### Overview of the product of resistivity and mean free path, electron mean free path at 300 K and lattice parameter a of crystals with the Heusler structure

The table below lists the product of resistivity and mean free path, electron mean free path at 300 K and lattice parameter a of 9 crystals with the Heusler structure, which I calculated with r2SCAN in the unnamed plane-wave code.

| crystal | resistivity × mean free path (×10⁻¹⁶ Ω m²) | electron mean free path at 300 K (nm) | a (Å) |
|---|---|---|---|
| TiTa2W | 4.625 | 2.3 | 6.4882 |
| TiTaMo2 | 4.999 | 4.1 | 6.3748 |
| TaWMo2 | 7.871 | 18.5 | 6.3713 |
| TaW2Mo | 8.777 | 19.3 | 6.3820 |
| MgScCu2 | 9.229 | 7.0 | 6.3473 |
| MgScAu2 | 9.300 | 7.5 | 6.6498 |
| Ti2CuMo | 9.310 | 5.6 | 6.1963 |
| Al2NiCu | 9.840 | 22.2 | 5.8091 |
| Li2TiAl | 14.908 | 3.1 | 6.1718 |

In general, the product of resistivity and mean free path is smaller where the lattice parameter a is larger, though not in every case. For MgScAu2 and TiTaMo2, the trend is reversed: MgScAu2 has the larger lattice parameter a of the two (6.6498 Å and 6.3748 Å), but the product of resistivity and mean free path of MgScAu2 (9.300 ×10⁻¹⁶ Ω m²) is larger than that of TiTaMo2 (4.999 ×10⁻¹⁶ Ω m²). I obtain the largest product of resistivity and mean free path for Li2TiAl, with 14.908 ×10⁻¹⁶ Ω m², and the smallest for TiTa2W, with 4.625 ×10⁻¹⁶ Ω m². Although their lattice parameters a are almost equal, at 6.1963 Å for Ti2CuMo and 6.1718 Å for Li2TiAl, the product of resistivity and mean free path differs clearly: 9.310 ×10⁻¹⁶ Ω m² against 14.908 ×10⁻¹⁶ Ω m².